We calculated the degree of spin polarisation near the Fermi level, Fermi velocity and maximum atomic spin moment of 6 crystals that contain iodine with r2SCAN, using VASP. The results are collected in the table. All structures come from a preceding relaxation carried out with PBEsol. It should be remembered that not all of these crystals need be makeable. The calculations do not decide this, and some exist only on paper.

```
crystal  structure  degree of spin polarisation (%)  mean Fermi velocity (×10⁵ m/s)  max. spin moment of an atom (μB)
Mn2PI         R-3m                               32                           3.332                               3.1
FeNiSbI       P3m1                               49                           2.766                               2.3
Fe2PI         R-3m                               27                           2.572                               1.5
NaTiIN         R3m                               88                           2.483                               0.9
CaTiAsI       Pmm2                              100                           2.426                               1.5
Mn2PI         P3m1                               66                           1.868                               4.2
```

No crystal in the table exceeds the Fermi velocity of Mn2PI (R-3m), which is 3.332 ×10⁵ m/s, and none falls below that of Mn2PI (P3m1), which is 1.868 ×10⁵ m/s. As a rule, the Fermi velocity is lower where the degree of spin polarisation near the Fermi level is higher, though the rule is not strict. Compare Mn2PI (R-3m) with Fe2PI. The degree of spin polarisation near the Fermi level of Mn2PI (R-3m) is higher (32 % against 27 %), while its Fermi velocity is higher (3.332 ×10⁵ m/s against 2.572 ×10⁵ m/s), contrary to the tendency.